**Computed maximum zone-centre phonon frequency without LO shift, formation energy and lattice parameter a across crystals with the fluorite structure**

This table gathers calculated values of maximum zone-centre phonon frequency without LO shift, formation energy and lattice parameter a for 11 crystals with the fluorite structure. The calculations used PET-MAD-S 1.6 and were run in UPET. Unlike the other columns, the mean atomic mass follows from the composition.

```
crystal  max. phonon at Γ, no LO shift (cm⁻¹)  formation energy (eV/atom)  a (Å)  mean atomic mass (u)
TiH2                                  1326.26                       −0.52  4.425                 16.63
MgF2                                   413.51                       −3.70  4.917                 20.77
CdF2                                   310.23                       −2.52  5.383                 50.14
CaH2                                   951.70                       −0.64  5.385                 14.03
CaF2                                   316.26                       −4.27  5.451                 26.02
LaN2                                   313.55                        0.24  5.760                 55.64
TiSi2                                  293.80                        0.07  5.913                 34.68
PbF2                                   252.48                       −2.60  5.929                 81.73
PtSn2                                  137.03                       −0.44  6.479                144.17
CaCl2                                  200.45                       −2.71  6.700                 36.99
PtPb2                                  102.16                       −0.29  6.768                203.16
```

The maximum zone-centre phonon frequency without LO shift is highest for TiH2 (1326.26 cm⁻¹) and lowest for PtPb2 (102.16 cm⁻¹). As a general tendency, the maximum zone-centre phonon frequency without LO shift is lower in crystals whose lattice parameter a is larger. For CaF2 and CdF2 the pattern is reversed: CaF2 leads in lattice parameter a (5.451 Å against 5.383 Å), yet its maximum zone-centre phonon frequency without LO shift is higher (316.26 cm⁻¹ against 310.23 cm⁻¹). A similar lattice parameter a does not mean a similar maximum zone-centre phonon frequency without LO shift: CaH2 and CaF2 have 5.385 Å and 5.451 Å, but 951.70 cm⁻¹ and 316.26 cm⁻¹.